### Distance to the site's neighbours and change in volume per atom across point defects in crystals that contain selenium

This table gives calculated distance to the site's neighbours and change in volume per atom for 10 point defects in crystals that contain selenium. The calculations used LDA and were run in CP2K.

| crystal | crystal structure | defect | mean distance to neighbours (Å) | change in volume (%) |
|---|---|---|---|---|
| Zn5Se2S3 | R3m | 20% Ga | 2.3917 | 3.800 |
| ZrTiSe2S2 | P3m1 | Br-doped, −3% biaxial strain in the (0001) plane, cell of 24 atoms | 2.7064 | 0.690 |
| TiSn3Se8 | P-3m1 | Sb-doped, cell of 36 atoms | 2.7390 | 0.236 |
| Zn2SeS | I-42m | 25% P | 2.2940 | 0.146 |
| Cd4Se3S | Pm | 8.33% As | 2.5533 | -0.227 |
| Zn2TeSe | R3m | As-doped, cell of 28 atoms | 2.3753 | -0.456 |
| Mo2TeSeS2 | P3m1 | As-doped, cell of 24 atoms | 2.5283 | -1.170 |
| In3SbSe4S2 | Cm | 8.33% As | 2.6960 | -1.302 |
| Se | P3_221 | 5.56% P | 2.3271 | -2.160 |
| MoSe2 | P6_3/mmc | 25% P, −3% biaxial strain in the (0001) plane | 2.4056 | -3.851 |

Zn5Se2S3 with 20% Ga has the largest change in volume per atom in the table, at 3.800 %. MoSe2 with 25% P has the smallest change in volume per atom, at -3.851 %. Sorting by change in volume per atom leaves the distance to the site's neighbours scattered without a visible pattern. The mean change in volume per atom is 1.163 % among the 3 crystals that contain zinc and -1.112 % among the others.